### Volume per atom and shear modulus of crystals of two elements

The table lists the volume per atom and shear modulus of 12 crystals of two elements, calculated with rev-vdW-DF2 in VASP 6.6.1.

| crystal | structure | volume per atom (Å³) | shear modulus (GPa) |
|---|---|---|---|
| HfTe2 | Pa-3 | 29.5 | 27.15 |
| CoCl2 | R-3m | 19.9 | 11.16 |
| SiS2 | Ibam | 24.1 | 7.66 |
| PtSe2 | CdI2 type | 20.6 | 37.16 |
| AlN | P-6m2 | 11.9 | 49.91 |
| AlNi | CsCl type | 11.9 | 73.08 |
| GeTe | Pnma | 27.0 | 34.95 |
| TlI | Cmcm | 39.0 | 7.39 |
| TiSe2 | CdI2 type | 21.4 | 27.38 |
| CdTe | wurtzite | 35.4 | 12.13 |
| MgO | rock salt | 9.4 | 128.36 |
| TiSe2 | P6_3/mmc | 22.0 | 16.46 |

At 39.0 Å³, the volume per atom of TlI is the largest in the set. MgO has the smallest, 9.4 Å³. Crystals with a higher shear modulus mostly have a smaller volume per atom. GeTe and CoCl2 go the other way. GeTe has the higher shear modulus, 34.95 GPa against 11.16 GPa, and still its volume per atom is larger, 27.0 Å³ against 19.9 Å³. The mean volume per atom is 30.6 Å³ over the 3 crystals that contain tellurium and 20.0 Å³ over the others.